What the table holds is the distance to the site's neighbours and change in volume per atom of 10 silicon-doped crystals, and every value comes from a PBEsol calculation run in the unnamed plane-wave code.

| crystal | crystal structure | defect | mean distance to neighbours (Å) | change in volume (%) |
|---|---|---|---|---|
| Cu3AsS4 | I-42m | Si-doped, cell of 32 atoms | 2.1627 | −1.2 |
| Nb2C | CdI2 type | Si-doped, cell of 27 atoms | 2.3621 | 3.0 |
| Ga6Sb3As2P | Cm | Si-doped, cell of 24 atoms | 2.3970 | −2.8 |
| AlB2 | P6/mmm | Si-doped, cell of 24 atoms | 2.3970 | 0.7 |
| FeCo | CsCl type | Si-doped, cell of 32 atoms | 2.4142 | −0.5 |
| AlGaInSb3 | Cm | Si-doped, cell of 36 atoms | 2.5042 | −1.5 |
| Mo | bcc | Si-doped, cell of 32 atoms | 2.7177 | −0.6 |
| Pt | fcc | Si-doped, cell of 27 atoms | 2.7221 | −0.6 |
| V2GaC | P6_3/mmc | Si-doped, cell of 32 atoms | 2.7619 | −0.7 |
| Au | fcc | Si-doped, cell of 27 atoms | 2.8543 | −0.3 |

Knowing the change in volume per atom of one of these crystals wouldn't let us guess its distance to the site's neighbours with any confidence. If we look down the change in volume per atom column, Si-doped Nb2C has the largest change in volume per atom, 3.0 %, while Si-doped Ga6Sb3As2P has the smallest change in volume per atom, −2.8 %.